# Bulk modulus and elastic constant C44 for crystals that contain arsenic

The table lists 9 crystals that contain arsenic with their bulk modulus and elastic constant C44, calculated with MACE-MPA-0 in MACE.

```
crystal      structure  bulk modulus (GPa)  C44 (GPa)
TaAs2           I4/mmm                 155       88.4
BeGeAsP            R3m                  85       38.1
In2AsP           F-43m                  60       34.5
Ga2InAsN2         P3m1                  88       36.0
ZrZn4Bi2As2     P4/mmm                  50       11.3
Al3Ga3AsP5        P3m1                  86       35.8
NbAs2           I4/mmm                 171       72.1
Cu3AsSe4         P-43m                  53       14.8
Ca3BAsO3      P6_3/mmc                  59       29.0
```

Of all entries, the elastic constant C44 is highest for TaAs2, at 88.4 GPa, and lowest for ZrZn4Bi2As2, at 11.3 GPa. The bulk modulus and the elastic constant C44 tend to increase together. Ga2InAsN2 and BeGeAsP run against this. Ga2InAsN2 has the higher bulk modulus (88 GPa against 85 GPa), but its elastic constant C44, 36.0 GPa, is lower than the 38.1 GPa of BeGeAsP.